A table of densities of states near the Fermi level for crystals that contain nickel

I calculated the densities of states near the Fermi level of 11 crystals that contain nickel with LDA, using GPAW, and the values are collected below. I used structures that had been relaxed beforehand with PBE. Only the mean atomic mass is not a calculated quantity here, since it follows from the formula.

| crystal | structure | DOS within 0.2 eV of the Fermi level (states/eV per atom) | mean atomic mass (u) |
|---|---|---|---|
| Ni3Ag2PdSn2 | Pm | 0.60 | 92 |
| TiNiSi4 | R-3m | 0.36 | 36 |
| Al4NiCu2Pt | Pmmm | 0.24 | 61 |
| TiCoNiSi6 | P3m1 | 0.27 | 37 |
| Ni2PdPt | I4/mmm | 1.65 | 105 |
| NiAuSb2 | P-3m1 | 0.44 | 125 |
| MgZn2Ni | P4/mmm | 0.40 | 53 |
| Ni3Cu2Sn2 | Cm | 0.62 | 77 |
| CoNiTe2 | P-3m1 | 0.80 | 93 |
| Al3Ni3CuPt | P4mm | 0.42 | 64 |
| NiPtSi2 | Pmc2_1 | 0.26 | 77 |

The mean atomic mass and the density of states near the Fermi level tend to go together: a higher mean atomic mass mostly comes with a higher density of states near the Fermi level. An exception to this tendency: Al4NiCu2Pt has a mean atomic mass of 61 u, above the 36 u of TiNiSi4, but its density of states near the Fermi level (0.24 states/eV per atom) is lower than that of TiNiSi4 (0.36 states/eV per atom). Taking the 3 crystals that contain silicon separately, I get a mean density of states near the Fermi level of 0.30 states/eV per atom. The other crystals average 0.65 states/eV per atom.